## Films with (001) faces: work function and surface energy

The following table collects work function and surface energy for 12 films with (001) faces. These are calculated values, obtained with PBEsol using Quantum ESPRESSO.

| crystal | crystal structure | film | work function (eV) | surface energy (J/m²) |
|---|---|---|---|---|
| TiW2(001) | Fmmm | 13.3 Å | 5.12 | 3.27 |
| Mg2Zn(001) | C2/m | 21.3 Å | 3.50 | 0.83 |
| BaPtAs(001) | P2_13 | 13.4 Å | 3.31 | 0.78 |
| Zn2Al3(001) | C2/m | 11.9 Å | 4.27 | 1.09 |
| Fe2CoNi(001) | Cmcm | 6.1 Å | 4.93 | 2.39 |
| MnAl2ReSn2(001) | P-4m2 | 12.2 Å | 4.60 | 1.05 |
| VO2(001) | P4_2/mnm | 5.6 Å | 4.83 | 1.25 |
| TiNbCu2(001) | P2/m | 8.8 Å | 4.54 | 2.29 |
| NbSi2(001) | I4/mmm | 8.2 Å | 4.21 | 1.99 |
| IrAs2(001) | P2_1/c | 11.4 Å | 4.79 | 1.38 |
| GeSb(001) | rock salt | 14.3 Å | 4.33 | 0.42 |
| Rh3Te4(001) | C2/m | 11.9 Å | 4.76 | 1.19 |

The work function of TiW2(001), 5.12 eV, is the largest in the table, while that of BaPtAs(001), 3.31 eV, is the smallest. There is a tendency in the table for the work function to be larger where the surface energy is higher. We should not read too much into this tendency. For NbSi2(001) the surface energy is 1.99 J/m² and for MnAl2ReSn2(001) it is 1.05 J/m², so NbSi2(001) has the higher surface energy. Its work function, however, is smaller, at 4.21 eV against 4.60 eV.